Formation energy and mean nearest-neighbour distance of crystals of space group F-43m

The table below gives the formation energy and mean nearest-neighbour distance of 11 crystals of space group F-43m, calculated with PBE in Quantum ESPRESSO 7.5. The mean atomic mass is not a calculated result but follows directly from the chemical formula. Calculations of this kind do not show whether all of these crystals can be made, and some exist only on paper.

| crystal | formation energy (eV/atom) | mean nearest-neighbour distance (Å) | mean atomic mass (u) |
|---|---|---|---|
| BaSrZrHfO6 | -3.310 | 2.266 | 59.1 |
| TiGeO4 | -2.308 | 1.762 | 30.7 |
| SrTiSnPbO6 | -2.209 | 2.153 | 55.7 |
| RbKHfCl6 | -2.031 | 2.732 | 57.3 |
| InBSeF4 | -1.945 | 1.885 | 40.1 |
| BaSnSO6 | -1.105 | 1.878 | 42.7 |
| NiPdRh4S8 | -0.447 | 2.304 | 59.5 |
| CaMgFeH6 | -0.410 | 1.759 | 14.0 |
| ReTeS | -0.372 | 2.506 | 115.3 |
| HfVMnOs | -0.296 | 2.674 | 118.7 |
| Ni4GeS8 | -0.234 | 2.282 | 43.4 |

There is a general tendency for the mean atomic mass to be higher where the mean nearest-neighbour distance is larger, although the pattern is not strict. An exception is RbKHfCl6 compared with NiPdRh4S8: although the mean nearest-neighbour distance of RbKHfCl6 is larger (2.732 Å against 2.304 Å), its mean atomic mass is lower (57.3 u against 59.5 u).